This table gives calculated elastic constant C12, elastic constant C11, Young's modulus and Poisson's ratio for 8 crystals that contain boron. All values come from AM05 calculations that we run in SIESTA.

| crystal | structure | C12 (GPa) | C11 (GPa) | Young's modulus (GPa) | Poisson's ratio |
|---|---|---|---|---|---|
| GaBN2 | P-4m2 | 52.61 | 535 | 440.4 | 0.2192 |
| TaB | rock salt | 88.18 | 640 | 437.0 | 0.2322 |
| GaB3P4 | P-43m | 78.19 | 257 | 264.3 | 0.1804 |
| AlB3P4 | P-43m | 81.05 | 243 | 244.5 | 0.1983 |
| GaBP2 | P-4m2 | 32.85 | 234 | 203.5 | 0.2058 |
| BSb | wurtzite | 44.21 | 226 | 201.0 | 0.1594 |
| BAsO4 | I-4 | −7.45 | 114 | 96.7 | 0.2052 |
| BBiO4 | I-4 | 11.39 | 68 | 33.5 | 0.3290 |

We find no clear connection between the Poisson's ratio and the elastic constant C12 of these crystals. Of all the crystals here, BBiO4 shows the highest Poisson's ratio, at 0.3290, while BSb shows the lowest Poisson's ratio, at 0.1594. GaBP2 and BAsO4 have nearly the same Poisson's ratio (0.2058 and 0.2052), but their elastic constants C12 differ clearly (32.85 GPa and −7.45 GPa).